Crystals of space group Ibam compared by formation energy, lattice parameter c, lattice parameter b and band gap

The table lists the formation energy, lattice parameter c, lattice parameter b and band gap of 13 crystals of space group Ibam, which we calculate with PBE in the unnamed plane-wave code.

| crystal | formation energy (eV/atom) | c (Å) | b (Å) | band gap (eV) |
|---|---|---|---|---|
| NaAlHg2As2 | -0.16 | 7.07 | 11.51 | 0.000 |
| K2PbAs2 | -0.27 | 7.27 | 13.54 | 0.513 |
| K2GeAs2 | -0.41 | 6.67 | 13.51 | 0.843 |
| K2NaAlP2 | -0.57 | 6.32 | 14.70 | 1.501 |
| LiAg3O2 | -0.58 | 5.74 | 10.00 | 0.759 |
| K2NaAlAs2 | -0.58 | 6.52 | 15.11 | 1.023 |
| K2TiAs2 | -0.66 | 6.55 | 13.49 | 0.343 |
| Lu2Fe3Si5 | -0.66 | 5.32 | 11.69 | 0.000 |
| Lu2Co3Si5 | -0.74 | 5.45 | 11.21 | 0.000 |
| Lu2Ni3Si5 | -0.74 | 5.61 | 10.95 | 0.000 |
| Lu2Ru3Si5 | -0.80 | 5.54 | 12.13 | 0.000 |
| Na3LiO2 | -1.12 | 5.86 | 11.13 | 0.823 |
| ZnSiO3 | -2.22 | 5.53 | 11.01 | 3.433 |

Of all crystals listed, NaAlHg2As2 shows the highest formation energy, at -0.16 eV/atom, while ZnSiO3 shows the lowest, at -2.22 eV/atom. In most cases, the crystal with the higher formation energy also has the larger lattice parameter c.

The tendency does not hold for Lu2Fe3Si5 and Na3LiO2. With a formation energy of -0.66 eV/atom, Lu2Fe3Si5 exceeds Na3LiO2 (-1.12 eV/atom) in this respect, but its lattice parameter c of 5.32 Å is smaller than that of Na3LiO2, which is 5.86 Å. Crystals that contain oxygen, 3 in number, reach a mean formation energy of -1.31 eV/atom, while the others reach -0.56 eV/atom.